Table of minimum direct gaps for crystals of three elements

We consider 12 crystals of three elements. Their minimum direct gaps were computed in VASP at the PBE0 level and are listed below. A prior relaxation with PBE provided the crystal structures. The mean atomic mass depends only on the formula. It is therefore not an outcome of the calculations.

```
crystal           minimum direct gap (eV)  mean atomic mass (u)
Nb2Pd3Se8 (Pbam)                     1.84                  87.4
Ti3Bi4O12 (C2/m)                     4.62                  61.7
Ge2SnN4 (R3m)                        2.65                  45.7
ZnGeN2 (R3m)                         1.03                  41.5
SnSiO4 (P-3m1)                       4.24                  35.1
MgZnO2 (P3m1)                        3.91                  30.4
Si3SnO8 (C2)                         6.05                  27.6
Si3SnO8 (P-4)                        6.42                  27.6
LiCoO2 (R-3m)                        4.94                  24.5
TiSiO4 (F-43m)                       6.67                  23.3
TiSi3O8 (C2/m)                       4.31                  21.7
TiSi3O8 (P-4)                        6.92                  21.7
```

- Of all entries, TiSi3O8 (P-4) has the largest minimum direct gap (6.92 eV). At the other end stands ZnGeN2, with 1.03 eV.
- Crystals with a higher mean atomic mass tend to have a smaller minimum direct gap. The rule is not strict.
- Si3SnO8 (P-4) is an exception. Its mean atomic mass is higher than that of TiSi3O8 (C2/m) (27.6 u against 21.7 u). Yet its minimum direct gap, 6.42 eV, is larger than that of TiSi3O8 (C2/m), 4.31 eV.